Here 19 films that contain cobalt are set side by side by their net spin moment per atom and work function. Every value was computed with PBE using the unnamed plane-wave code.

| crystal | crystal structure | film | net moment per atom (μB) | work function (eV) |
|---|---|---|---|---|
| CoCu3(110) | Fm-3m | 8.1 Å | 0.396 | 4.7 |
| Fe4Co(110) | I4/m | 9.0 Å | 2.513 | 4.0 |
| Al2CoCu(110) | P4/mmm | 12.2 Å | 0.101 | 4.7 |
| Co2CuAg(110) | P4mm | 7.6 Å | 0.852 | 4.5 |
| Fe7Co2C3(100) | – | 8 Å, Co at the surface | 1.396 | 4.3 |
| Al2CoRh(110) | P4/mmm | 8.3 Å | 0.087 | 4.8 |
| TiAl2CoPt2(010) | Amm2 | 3.9 Å | 0.000 | 3.9 |
| FeCoB2(100) | Pmn2_1 | 7.5 Å | 0.287 | 5.0 |
| Fe2Co3Ru(100) | – | 8 Å, Ru at the surface | 2.102 | 4.3 |
| Fe2Co5(100) | C2/m | 3.9 Å | 2.114 | 4.5 |
| Fe2CoNi(010) | Cm | 7.5 Å | 1.959 | 4.2 |
| FeCo(110) | CsCl type | 8.0 Å | 2.269 | 4.9 |
| CoPd(100) | C2/m | 17.4 Å | 1.125 | 4.9 |
| AlFeCo2(110) | – | 8 Å, Al at the surface | 1.296 | 4.7 |
| Co5NiRu(010) | Cm | 5.1 Å | 1.395 | 4.4 |
| CoNiPt(11-20) | P3m1 | 4.0 Å | 1.059 | 4.8 |
| CoSi(110) | CsCl type | 5.9 Å | 0.009 | 4.9 |
| Fe2CoPt(010) | Immm | 4.3 Å | 2.082 | 5.0 |
| FeCo5Ru(100) | – | 8 Å, Ru at the surface | 1.807 | 4.5 |

The net spin moment per atom and the work function show no clear connection in this table.